**Table of formation energy, volume per atom and band gap: crystals of space group Pna2_1**

For this table we calculated the formation energy, volume per atom and band gap of 12 crystals of space group Pna2_1, using PBE as implemented in VASP 6.6.1. The mean atomic mass column needs no calculation of its own, since the formula fixes it.

\begin{tabular}{lrrrr}
\hline
crystal & mean atomic mass (u) & formation energy (eV/atom) & volume per atom (Å³) & band gap (eV) \\
\hline
CO2 & 14.67 & -0.88 & 7.84 & 7.336 \\
BeSiN2 & 16.28 & -1.23 & 8.49 & 5.144 \\
GaInO3 & 46.51 & -1.64 & 11.10 & 1.421 \\
ScAlN2 & 24.99 & -1.50 & 12.36 & 3.012 \\
GaCuO2 & 41.32 & -1.18 & 12.38 & 0.171 \\
ScGaN2 & 35.67 & -1.02 & 13.10 & 3.179 \\
NaGaO2 & 31.18 & -1.87 & 13.72 & 2.838 \\
GaInN2 & 53.14 & -0.17 & 13.75 & 0.510 \\
ScInN2 & 46.95 & -0.78 & 15.30 & 1.957 \\
GeO2 & 34.88 & -1.62 & 16.28 & 3.447 \\
InCuO2 & 52.59 & -0.92 & 17.76 & 0.479 \\
SnO2 & 50.24 & -1.31 & 21.31 & 2.152 \\
\hline
\end{tabular}

There is a general trend in the table for the band gap to be smaller where the mean atomic mass is higher. The trend does not hold for SnO2 and GaCuO2. SnO2 has a higher mean atomic mass than GaCuO2 (50.24 u and 41.32 u). Its band gap of 2.152 eV is still larger than the 0.171 eV of GaCuO2. The largest band gap in this set belongs to CO2 (7.336 eV). The smallest belongs to GaCuO2 (0.171 eV). Take ScAlN2 3.012 eV, ScGaN2 3.179 eV, ScInN2 1.957 eV: a single element moves down its group, and the band gap does not follow a steady trend along the way. The 4 crystals that contain indium have a mean band gap of 1.092 eV. The others average 3.410 eV.